In this example, VASP and r2SCAN were used to calculate the density of states near the Fermi level and Fermi velocity for 9 crystals that contain zinc, and the results are collected in the table below. These calculations start from structures that had already been relaxed with PBE. The mean atomic mass in the table is not a calculated result. It follows directly from the chemical formula.

```
crystal	structure	DOS within 0.2 eV of the Fermi level (states/eV per atom)	mean Fermi velocity (×10⁵ m/s)	mean atomic mass (u)
ZnFeNiAu	Pmm2	0.63	3.81	94
ZnNi	CsCl type	0.58	4.45	62
ZnCdFeNi	Pmm2	0.52	4.20	73
ZnInNiSn	P3m1	0.43	8.15	89
ZnCuSO	Pmmm	0.42	4.22	44
ZnInNiP	P3m1	0.36	7.60	67
MgZn	WC type	0.28	11.68	45
LiZnCu2	P4/mmm	0.28	10.81	50
Zn2CuAu	Heusler	0.23	14.20	98
```

One trend stands out: when the Fermi velocity is higher, the density of states near the Fermi level is in most cases lower. Not every pair follows it. Compare ZnNi and ZnCdFeNi: the Fermi velocity of ZnNi is 4.45 ×10⁵ m/s, that of ZnCdFeNi is 4.20 ×10⁵ m/s, but for the density of states near the Fermi level we find 0.58 states/eV per atom for ZnNi and 0.52 states/eV per atom for ZnCdFeNi, so the density of states near the Fermi level of ZnNi is higher.